## Summary of band gaps for crystals of two elements

For 10 crystals of two elements, the band gaps were calculated with TASK, using VASP 6.6.1. The results are given in the table below. The structures used here come from an earlier relaxation with HSE06+D3. The mean atomic mass in the table is not a result of the calculations. It follows directly from the formula.

<table>
<tr><th>crystal</th><th>structure</th><th>mean atomic mass (u)</th><th>band gap (eV)</th></tr>
<tr><td>CF4</td><td>C2/c</td><td>17.6</td><td>13.34</td></tr>
<tr><td>SiF4</td><td>C2/c</td><td>20.8</td><td>11.79</td></tr>
<tr><td>N2O</td><td>Pnma</td><td>14.7</td><td>7.26</td></tr>
<tr><td>SnF4</td><td>C2/c</td><td>38.9</td><td>4.60</td></tr>
<tr><td>SO2</td><td>Aea2</td><td>21.4</td><td>3.57</td></tr>
<tr><td>Se2C</td><td>Pa-3</td><td>56.7</td><td>3.54</td></tr>
<tr><td>SnS2</td><td>P6_3mc</td><td>60.9</td><td>2.24</td></tr>
<tr><td>PbF4</td><td>C2/c</td><td>56.6</td><td>2.04</td></tr>
<tr><td>SbSe2</td><td>C2/m</td><td>93.2</td><td>1.46</td></tr>
<tr><td>SnSe2</td><td>CdI2 type</td><td>92.2</td><td>1.46</td></tr>
</table>

Although SO2 and Se2C share almost the same band gap (3.57 eV against 3.54 eV), the mean atomic mass of SO2 is 21.4 u and that of Se2C is 56.7 u. In most cases, a larger band gap goes together with a lower mean atomic mass. Compare CF4 and N2O: the band gap is larger for CF4 (13.34 eV as opposed to 7.26 eV), yet the mean atomic mass of CF4 is higher, at 17.6 u against 14.7 u. Splitting the table by whether the crystals contain fluorine gives 4 crystals with a mean band gap of 7.94 eV, and a mean of 3.25 eV for the rest.